# Calculated effective electron mass and band gap of crystals that contain hafnium

For 11 crystals that contain hafnium, I ran MS2 calculations in GPAW and collected the effective electron mass and band gap in the table below. Before these calculations, the structures had been relaxed with PBEsol. Unlike the other columns, the mean atomic mass comes from the formula, not from the calculations.

```json
[
  {"crystal": "HfNiGe", "structure": "half-Heusler", "electron mass (mₑ)": 0.607, "mean atomic mass (u)": 103.3, "band gap (eV)": 0.633},
  {"crystal": "HfNiSi", "structure": "half-Heusler", "electron mass (mₑ)": 0.639, "mean atomic mass (u)": 88.4, "band gap (eV)": 0.804},
  {"crystal": "ZrHfS4", "structure": "P4/nbm", "electron mass (mₑ)": 0.547, "mean atomic mass (u)": 66.3, "band gap (eV)": 1.051},
  {"crystal": "ZrHfO4", "structure": "Pban", "electron mass (mₑ)": 0.856, "mean atomic mass (u)": 55.6, "band gap (eV)": 4.611},
  {"crystal": "HfGeO4", "structure": "P-4m2", "electron mass (mₑ)": 0.252, "mean atomic mass (u)": 52.5, "band gap (eV)": 1.339},
  {"crystal": "Zr2HfO6", "structure": "C2", "electron mass (mₑ)": 0.629, "mean atomic mass (u)": 50.8, "band gap (eV)": 4.825},
  {"crystal": "HfGe2SnO8", "structure": "I-4m2", "electron mass (mₑ)": 0.295, "mean atomic mass (u)": 47.5, "band gap (eV)": 2.831},
  {"crystal": "HfSiGeSnO8", "structure": "I-4m2", "electron mass (mₑ)": 0.332, "mean atomic mass (u)": 43.8, "band gap (eV)": 2.725},
  {"crystal": "ZrHfSiO6", "structure": "P1", "electron mass (mₑ)": 0.592, "mean atomic mass (u)": 43.8, "band gap (eV)": 4.987},
  {"crystal": "HfSi2SnO8", "structure": "I-4m2", "electron mass (mₑ)": 0.413, "mean atomic mass (u)": 40.1, "band gap (eV)": 3.414},
  {"crystal": "HfSi2O6", "structure": "C2", "electron mass (mₑ)": 0.534, "mean atomic mass (u)": 36.7, "band gap (eV)": 5.472}
]
```

There is a tendency for the band gap to be smaller where the mean atomic mass is higher. ZrHfO4 and HfSiGeSnO8 go against this: the mean atomic mass of ZrHfO4 is higher (55.6 u against 43.8 u), yet its band gap is larger (4.611 eV against 2.725 eV). HfSi2O6 has the largest band gap in the table at 5.472 eV, and HfNiGe the smallest band gap at 0.633 eV. Split the table into the 8 crystals that contain oxygen and the others: the mean band gap is 3.776 eV for the first group and 0.829 eV for the second.